**Lead-doped crystals: distance to the site's neighbours, gap between filled and empty levels, change in volume per atom and maximum atomic spin moment**

For 15 lead-doped crystals, the distance to the site's neighbours, gap between filled and empty levels, change in volume per atom and maximum atomic spin moment below were calculated with r2SCAN+rVV10 in the unnamed plane-wave code.

```
crystal     crystal structure                      defect  mean distance to neighbours (Å)  gap between filled and empty levels (eV)  change in volume (%)  max. spin moment of an atom (μB)
GaCuO2                 Pna2_1  Pb-doped, cell of 32 atoms                            2.611                                     0.046                 3.760                              0.34
ScInO3                    R3c  Pb-doped, cell of 40 atoms                            2.339                                     0.384                 1.226                              0.16
YGaO3                  P6_3cm  Pb-doped, cell of 30 atoms                            2.260                                     0.154                 4.168                              0.21
Mg2InAgTe4              I-42m  Pb-doped, cell of 40 atoms                            2.995                                     0.126                 1.043                              0.12
Ga2Te5                   I4/m  Pb-doped, cell of 56 atoms                            2.980                                     0.053                 1.097                              0.11
LiTaO3                    R3c  Pb-doped, cell of 40 atoms                            2.131                                     0.000                 1.646                              0.15
Ga2S3                      Cc  Pb-doped, cell of 30 atoms                            2.678                                     0.291                 3.378                              0.25
Y2O3                     Ia-3  Pb-doped, cell of 40 atoms                            2.364                                     0.337                 0.737                              0.20
NbGaO4                   C2/m  Pb-doped, cell of 36 atoms                            2.267                                     0.448                 4.279                              0.18
AlInP2                  P-4m2  Pb-doped, cell of 32 atoms                            2.687                                     0.000                 1.284                              0.09
LaGaO3                   R-3c  Pb-doped, cell of 40 atoms                            2.225                                     0.304                 4.609                              0.21
Sc2O3                    C2/m  Pb-doped, cell of 30 atoms                            2.309                                     0.000                 3.078                              0.18
SrCaSb                 I4/mmm  Pb-doped, cell of 30 atoms                            3.390                                     0.000                 0.077                              0.03
AgGaS2                  I-42d  Pb-doped, cell of 64 atoms                            2.648                                     0.117                 1.594                              0.14
K2Al2Sb2O7              P-3m1  Pb-doped, cell of 26 atoms                            2.085                                     0.568                 1.599                              0.16
```

Crystals with a larger maximum atomic spin moment mostly have a larger change in volume per atom. An exception: Pb-doped Y2O3 has a larger maximum atomic spin moment than Pb-doped LiTaO3 (0.20 μB against 0.15 μB), and still its change in volume per atom of 0.737 % is smaller than that of Pb-doped LiTaO3, 1.646 %.